Calculated surface energy, ionisation energy and mean nearest-neighbour distance of films with (010) faces

We ran PBE calculations in GPAW 26.7.0 for 10 films with (010) faces. The table gives the resulting surface energy, ionisation energy and mean nearest-neighbour distance for each of them.

```
crystal,crystal structure,film,surface energy (J/m²),ionisation energy (eV),mean nearest-neighbour distance (Å)
Ge2N2O(010),Cmc2_1,8.8 Å,1.457,6.6,1.80
MgZn2O3(010),Imm2,9.8 Å,0.911,6.1,1.94
ZrHf3O8(010),Cmmm,6.9 Å,0.765,7.5,2.00
CaMgF4(010),Cmmm,7.1 Å,0.435,8.5,2.06
ZrTiS4(010),P2_1/m,5.6 Å,0.638,6.1,2.35
CuSbSe2(010),Pnma,4.0 Å,0.125,4.8,2.41
Ga2InAs3(010),Imm2,18.7 Å,0.543,4.9,2.52
Ge3TeSeS(010),Cm,8.0 Å,0.173,4.9,2.55
BiSbTe2S(010),C2/m,6.3 Å,0.327,4.6,2.71
Ge2BiSbTe5(010),Cm,12.3 Å,0.104,4.7,2.82
```

At the top of the range, the surface energy of Ge2N2O(010) is highest, at 1.457 J/m². At the bottom sits Ge2BiSbTe5(010), with 0.104 J/m². As a rule, though not without exceptions, a crystal with a higher surface energy in this table has a smaller mean nearest-neighbour distance. An exception to this trend shows up with BiSbTe2S(010) and CuSbSe2(010). Although BiSbTe2S(010) has the higher surface energy of the two (0.327 J/m² against 0.125 J/m²), its mean nearest-neighbour distance is larger, at 2.71 Å against 2.41 Å.